# Calculated distance to the site's neighbours, density of states near the Fermi level and substitution energy for oxygen-doped crystals

For 7 oxygen-doped crystals, the table gives the distance to the site's neighbours, density of states near the Fermi level and substitution energy as calculated with PBE in the unnamed code.

| crystal | crystal structure | defect | mean distance to neighbours (Å) | DOS within 0.4 eV of the Fermi level (states/eV per atom) | substitution energy (eV) |
|---|---|---|---|---|---|
| HfWN2 | P-6m2 | O-doped, cell of 36 atoms | 2.2827 | 0.242 | -0.2 |
| SnC | P3m1 | O-doped, cell of 24 atoms | 1.4535 | 0.131 | -1.9 |
| Ta3AlC2 | P6_3/mmc | O-doped, cell of 48 atoms | 2.2866 | 0.239 | -0.9 |
| Hf3Ti2N5 | C2/m | O-doped, cell of 30 atoms | 2.3080 | 0.402 | -1.3 |
| In2AsN | R3m | O-doped, −2% biaxial strain in the (0001) plane, cell of 28 atoms | 2.3397 | 0.248 | -2.4 |
| Ti5C2N3 | C2/m | O-doped, cell of 30 atoms | 2.2111 | 0.357 | -3.4 |
| Hf5C3N2 | R-3m | O-doped, cell of 30 atoms | 2.3939 | 0.229 | -3.2 |

The distance to the site's neighbours says little about the substitution energy in this set of crystals. The highest substitution energy belongs to O-doped HfWN2 at -0.2 eV, the lowest substitution energy to O-doped Ti5C2N3 at -3.4 eV. Each defect is neutral, and its energy counts atoms as exchanged with the pure elements.